**Band gap, electron affinity and ionisation energy for films with (100) faces**

Included here are 7 films with (100) faces, each with its band gap, electron affinity and ionisation energy. The calculations were carried out in CP2K at the PBE+D3 level.

| crystal | crystal structure | film | band gap (eV) | electron affinity (eV) | ionisation energy (eV) |
|---|---|---|---|---|---|
| AlNO4(100) | I-4 | 4.6 Å | 3.023 | 4.61 | 7.630 |
| Bi2SO2(100) | I4/mmm | 3.8 Å | 1.561 | 3.55 | 5.114 |
| SnO2(100) | rutile | 4.8 Å | 1.486 | 6.69 | 8.178 |
| BAsO4(100) | I-4 | 9.0 Å | 2.938 | 5.56 | 8.495 |
| Si2Ge3C(100) | Imm2 | 3.6 Å | 0.238 | 4.54 | 4.777 |
| Al2O3(100) | C2/m | 17.4 Å | 4.383 | 2.44 | 6.824 |
| LaCuSeO(100) | P4/nmm | 4.1 Å | 1.196 | 2.86 | 4.058 |

The largest electron affinity in the table belongs to SnO2(100) (6.69 eV), and the smallest to Al2O3(100) (2.44 eV). Sorting the table by electron affinity shows that the ionisation energy is mostly higher where the electron affinity is larger, though not in every case. One counter-example is Si2Ge3C(100), whose electron affinity of 4.54 eV is larger than the 2.44 eV of Al2O3(100). Even so, its ionisation energy is lower, at 4.777 eV compared with 6.824 eV. AlNO4(100) and Si2Ge3C(100) have nearly the same electron affinity (4.61 eV and 4.54 eV) but clearly different values of ionisation energy (7.630 eV and 4.777 eV).